**Calculated volume per atom, band gap and effective hole mass of crystals that contain calcium**

Below are calculated volume per atom, band gap and effective hole mass for 11 crystals that contain calcium. The method throughout is r2SCAN, and the code is VASP 6.6.1.

| crystal | volume per atom (Å³) | band gap (eV) | hole mass (mₑ) |
|---|---|---|---|
| CaHfN2 (I4_1/amd) | 12.861 | 0.5 | 0.60 |
| Ca2ZnAs2 (I4/mmm) | 28.154 | 0.5 | 0.37 |
| CaS2 (I4/mmm) | 24.277 | 1.6 | 0.78 |
| SrCa2Te3 (C2/c) | 34.334 | 2.0 | 0.36 |
| CaZrAl2O6 (P4/mmm) | 9.724 | 2.2 | 0.79 |
| Ca5Mg3C16 (Fmmm) | 15.654 | 2.3 | 1.54 |
| Ca3SeS2 (P-6m2) | 24.388 | 2.3 | 0.74 |
| Ca2TaBiO6 (C2/m) | 13.992 | 2.7 | 0.57 |
| Ba3CaNb2O9 (P6_3/mmc) | 15.594 | 3.7 | 2.70 |
| BaCaZr2O6 (Cmmm) | 14.171 | 3.7 | 1.26 |
| CaZrHfPbO6 (R3m) | 14.201 | 4.2 | 1.62 |

If you sort by effective hole mass, you will see the band gap climb along with it for most of the crystals, though not for every one. Take CaS2 (effective hole mass 0.78 mₑ, band gap 1.6 eV) and Ca2TaBiO6 (effective hole mass 0.57 mₑ, band gap 2.7 eV). The first has the larger effective hole mass, but its band gap is smaller, which goes against the trend. The mean band gap is 3.3 eV among the 5 crystals that contain oxygen and 1.5 eV among the rest.